The table lists the ionisation energy, electron affinity, band gap and mean nearest-neighbour distance of 8 films with (110) faces that contain nitrogen, as calculated with PBEsol in VASP 6.6.1.

| crystal | crystal structure | film | ionisation energy (eV) | electron affinity (eV) | band gap (eV) | mean nearest-neighbour distance (Å) |
|---|---|---|---|---|---|---|
| Sc4AlN5(110) | I4/mmm | 4.4 Å | 3.47 | 2.8 | 0.68 | 2.066 |
| InAlN2(110) | I-42d | 8.3 Å | 5.30 | 4.4 | 0.92 | 1.916 |
| InN(110) | zinc blende | 5.3 Å | 5.24 | 4.6 | 0.62 | 2.088 |
| Mg3BN3(110) | P4/mmm | 4.4 Å | 4.22 | 3.3 | 0.94 | 1.752 |
| ScAl2InN4(110) | Imma | 6.5 Å | 4.34 | 3.1 | 1.27 | 2.078 |
| TaNO(110) | C2/m | 7.4 Å | 6.51 | 4.1 | 2.39 | 1.897 |
| LiZnN(110) | half-Heusler | 10.3 Å | 3.74 | 3.1 | 0.63 | 2.046 |
| ScIn2N3(110) | – | 11 Å, Sc at the surface | 3.52 | 2.9 | 0.63 | 2.086 |

Crystals with a larger band gap tend to have a smaller mean nearest-neighbour distance. An exception is ScAl2InN4(110): its band gap is larger than that of InAlN2(110) (1.27 eV against 0.92 eV), yet its mean nearest-neighbour distance is larger (2.078 Å against 1.916 Å). The largest band gap in the table is found for TaNO(110) (2.39 eV), the smallest for InN(110) (0.62 eV).